**Table of lattice parameter a and Poisson's ratio for crystals of the CsCl type**

For 7 crystals of the CsCl type, the lattice parameter a and Poisson's ratio were calculated with SevenNet-l3i5 using SevenNet, and the results are given below.

| crystal | a (Å) | Poisson's ratio |
|---|---|---|
| SrMg | 4.1905 | 0.31 |
| TiCu | 3.0794 | 0.39 |
| TiMo | 3.1657 | 0.40 |
| VMn | 2.8752 | 0.40 |
| GaRu | 3.0348 | 0.42 |
| CoSn | 3.1551 | 0.42 |
| NiB | 2.4816 | 0.47 |

Crystals with a higher Poisson's ratio tend to have a smaller lattice parameter a. One deviation is found for CoSn and VMn. The Poisson's ratio is 0.42 for CoSn and 0.40 for VMn, while the lattice parameter a is 3.1551 Å and 2.8752 Å, so the lattice parameter a of CoSn is larger despite its higher Poisson's ratio.